The table below gives the band gap, lattice parameter c and elastic constant C11 of 6 crystals of space group R-3. All values were obtained from PBEsol calculations carried out in CP2K.

| crystal | band gap (eV) | c (Å) | C11 (GPa) |
|---|---|---|---|
| PdSnBr6 | 0.0 | 18.665 | 40 |
| AlGaSe3 | 0.0 | 17.523 | 123 |
| CaHgC2O6 | 2.0 | 16.749 | 138 |
| AlGaS3 | 1.4 | 16.485 | 167 |
| Al3InO6 | 3.5 | 15.332 | 355 |
| Al3GaO6 | 4.4 | 13.953 | 407 |

The order of the crystals by lattice parameter c is, without exception, the reverse of their order by elastic constant C11. Averaged over the 3 crystals that contain oxygen, the elastic constant C11 is 300 GPa. For the other crystals the mean is 110 GPa.